We calculate the density and volume per atom of 10 crystals with the half-Heusler structure with SevenNet-0+D3(BJ), using SevenNet, and collect the results in the table below. You do not need a calculation for the mean atomic mass, since the formula already gives it.

| crystal | density (g/cm³) | mean atomic mass (u) | volume per atom (Å³) |
|---|---|---|---|
| ScNiSb | 6.80 | 75.1 | 18.335 |
| KNaTe | 2.77 | 63.2 | 37.906 |
| LaPtBi | 11.07 | 181.0 | 27.156 |
| TiNiGe | 6.72 | 59.7 | 14.761 |
| ZrPdGe | 7.89 | 90.1 | 18.968 |
| GdPtBi | 12.42 | 187.1 | 25.010 |
| TiPdGe | 7.39 | 75.6 | 17.001 |
| NbCoPb | 11.09 | 119.7 | 17.913 |
| NbCoSn | 8.68 | 90.2 | 17.257 |
| ZrNF | 5.87 | 41.4 | 11.710 |

In general, a higher density goes with a higher mean atomic mass in this table. The tendency breaks for TiNiGe and KNaTe. With 6.72 g/cm³ against 2.77 g/cm³, the density of TiNiGe is higher, yet its mean atomic mass (59.7 u) is lower than that of KNaTe (63.2 u). KNaTe carries the heavier atoms, yet TiNiGe is the denser crystal. This follows from the space each atom takes: 37.906 Å³ in KNaTe against 14.761 Å³ in TiNiGe.